# Mean nearest-neighbour distance and band gap across crystals that contain strontium

Take 15 crystals that contain strontium. Their mean nearest-neighbour distance and band gap were worked out with rSCAN in VASP 6.6.1, and that is what the table shows. The mean atomic mass column is different from the others, since it comes straight from the formula rather than from any calculation.

| crystal | structure | mean nearest-neighbour distance (Å) | mean atomic mass (u) | band gap (eV) |
|---|---|---|---|---|
| NaSr2AsI2 | P-6m2 | 3.201 | 87.83 | 1.3 |
| SrGa2Se4 | Cccm | 2.533 | 77.56 | 2.2 |
| SrZrO3 | cubic perovskite | 2.244 | 45.37 | 3.9 |
| SrHfO3 | cubic perovskite | 2.219 | 62.82 | 4.3 |
| Ba2SrSn3O9 | P4/mmm | 2.214 | 57.49 | 1.7 |
| SrSnO3 | cubic perovskite | 2.199 | 50.87 | 2.2 |
| SrHfO3 | I4/mcm | 2.175 | 62.82 | 4.7 |
| Sr2HfSnO6 | I4/m | 2.167 | 56.84 | 5.0 |
| SrTi2PbO6 | P4/mmm | 2.117 | 48.65 | 2.3 |
| SrTiO3 | cubic perovskite | 2.116 | 36.70 | 2.2 |
| BaSrRu2O6 | Imm2 | 2.114 | 52.31 | 0.0 |
| SrGeCO | P3m1 | 2.104 | 47.06 | 0.0 |
| Sr2ZrTiO6 | P4mm | 2.091 | 41.03 | 3.0 |
| SrCoO3 | cubic perovskite | 2.053 | 38.91 | 0.0 |
| SrC2 | I4/mmm | 1.759 | 37.21 | 2.0 |

The mean nearest-neighbour distance and the mean atomic mass go the same way on the whole, in that the larger the one, the higher the other, as a rule rather than without fail. An exception is SrZrO3: its mean nearest-neighbour distance is larger than that of Sr2HfSnO6 (2.244 Å against 2.167 Å), yet its mean atomic mass is lower (45.37 u against 56.84 u). The series SrTiO3 2.116 Å, SrZrO3 2.244 Å, SrHfO3 (cubic perovskite) 2.219 Å swaps a single element for the next one down its group, yet the mean nearest-neighbour distance follows no steady direction. If you run down the column, NaSr2AsI2 has the largest mean nearest-neighbour distance at 3.201 Å, and SrC2 has the smallest at 1.759 Å.